### Table of volume per atom and density of states near the Fermi level: crystals of two elements

Using VASP 6.6.1, the volume per atom and density of states near the Fermi level of 14 crystals of two elements were calculated with PBEsol. The results are set out in the table below.

```
crystal   structure  volume per atom (Å³)  DOS within 0.2 eV of the Fermi level (states/eV per atom)
PtRu      CsCl type                14.510                                                       1.42
Ni4Ru5       I4/mmm                12.143                                                       1.14
Ru4N          Pm-3m                12.258                                                       1.08
In2S          Pn-3m                41.508                                                       0.98
RhRu9         P-6m2                13.335                                                       0.83
Ga7Mo         Fm-3m                15.902                                                       0.70
InSn3    Cu3Au type                26.302                                                       0.55
PtGe       wurtzite                16.685                                                       0.40
LiPb      CsCl type                21.627                                                       0.34
Au3Sn      P6_3/mmc                18.667                                                       0.30
Nb3B2        P4/mbm                12.412                                                       0.28
AgAu2     CdI2 type                16.840                                                       0.27
PdSi         P4/nmm                13.964                                                       0.25
SnC             R3m                15.927                                                       0.09
```

No crystal in the table exceeds In2S in volume per atom, which reaches 41.508 Å³ there, and none falls below Ni4Ru5, at 12.143 Å³. There is no obvious connection here between volume per atom and density of states near the Fermi level.

If we separate the 4 crystals that contain ruthenium from the rest, we find a mean volume per atom of 13.062 Å³ for them and of 19.983 Å³ for the others. With a volume per atom of 12.258 Å³, Ru4N is very close to Nb3B2, at 12.412 Å³. The density of states near the Fermi level is another matter: 1.08 states/eV per atom for Ru4N, 0.28 states/eV per atom for Nb3B2.